This table gives computed minimum direct gaps for 10 crystals of three elements. The calculations used PBE as implemented in ABINIT. We used structures relaxed previously with PBEsol. The mean atomic mass follows from the composition. It is not an output of the calculations.

<table>
<tr><th>crystal</th><th>structure</th><th>mean atomic mass (u)</th><th>minimum direct gap (eV)</th></tr>
<tr><td>WMoO6</td><td>P4mm</td><td>47</td><td>0.3</td></tr>
<tr><td>CdPb3Te4</td><td>R-3m</td><td>156</td><td>0.7</td></tr>
<tr><td>Zn2SeS</td><td>R3m</td><td>60</td><td>1.5</td></tr>
<tr><td>Pb5TeSe4</td><td>C2/m</td><td>148</td><td>0.4</td></tr>
<tr><td>CaGeN2</td><td>R-3m</td><td>35</td><td>1.7</td></tr>
<tr><td>YAlN2</td><td>P3m1</td><td>36</td><td>2.6</td></tr>
<tr><td>Si4SnC5</td><td>I-4m2</td><td>29</td><td>1.2</td></tr>
<tr><td>CaCN2</td><td>R-3m</td><td>20</td><td>4.3</td></tr>
<tr><td>NaHS</td><td>P2_1/m</td><td>19</td><td>3.3</td></tr>
<tr><td>Al5AsP4</td><td>I-4</td><td>33</td><td>1.9</td></tr>
</table>

In most cases, the crystals with a higher mean atomic mass have a smaller minimum direct gap. YAlN2 and Si4SnC5 form an exception. YAlN2 leads in mean atomic mass, with 36 u against 29 u. Its minimum direct gap is larger nonetheless, with 2.6 eV against 1.2 eV.